# Computed energy of the first bright exciton and exciton binding energy across a set of single layers

All values of energy of the first bright exciton and exciton binding energy in this table come from HSE06+BSE calculations performed with GPAW 26.7.0 on 6 single layers. All crystal structures were relaxed beforehand with HSE06+D3.

| crystal | first bright exciton (eV) | binding energy of the lowest direct exciton (eV) |
|---|---|---|
| GeSbTe3 | 1.43 | 0.353 |
| HfSe2 | 1.65 | 0.513 |
| PdPt3S8 | 1.66 | 0.631 |
| ZrS3 | 1.71 | 0.590 |
| SiS2 | 2.39 | 0.879 |
| MgCl2 | 5.65 | 1.844 |

In most cases, a higher energy of the first bright exciton goes together with a larger exciton binding energy. Compared with PdPt3S8, ZrS3 has a higher energy of the first bright exciton (1.71 eV vs. 1.66 eV) and still a smaller exciton binding energy (0.590 eV vs. 0.631 eV), contrary to the trend. At the upper end of the range of exciton binding energy lies MgCl2 with 1.844 eV, and at the lower end GeSbTe3 with 0.353 eV.